Worked example with crystals of space group I4_1/amd: density, elastic constant C11 and Debye temperature

Below you will find 11 crystals of space group I4_1/amd. Their density, elastic constant C11 and Debye temperature were calculated with PBEsol, and VASP was the program used.

| crystal | density (g/cm³) | C11 (GPa) | elastic Debye temperature (K) |
|---|---|---|---|
| MgZnO2 | 5.29 | 275.6 | 659 |
| YPO4 | 4.29 | 271.4 | 564 |
| InPO4 | 5.24 | 237.6 | 514 |
| HfSiS4 | 4.55 | 161.5 | 387 |
| SrSi2 | 3.60 | 87.2 | 397 |
| CaZnO2 | 4.86 | 200.3 | 523 |
| SiSn2 | 6.41 | 122.0 | 276 |
| LuVO4 | 6.45 | 268.3 | 422 |
| CaCrO4 | 3.19 | 143.7 | 426 |
| ScPO4 | 3.70 | 291.5 | 727 |
| LaPO4 | 4.77 | 215.1 | 395 |

Next, compare Debye temperature and elastic constant C11. In this table, a higher Debye temperature usually goes along with a higher elastic constant C11. Looking closely, CaZnO2 and LuVO4 do not fit the pattern. The Debye temperature is 523 K for CaZnO2 and 422 K for LuVO4, while the elastic constant C11 is 200.3 GPa for CaZnO2 and 268.3 GPa for LuVO4, so the elastic constant C11 of CaZnO2 is lower. A quick scan shows that the elastic constant C11 ranges from 87.2 GPa for SrSi2 up to 291.5 GPa for ScPO4. Two crystals, SrSi2 and LaPO4, have nearly equal Debye temperature (397 K, 395 K). Their elastic constant C11, on the other hand, is clearly different: 87.2 GPa compared with 215.1 GPa.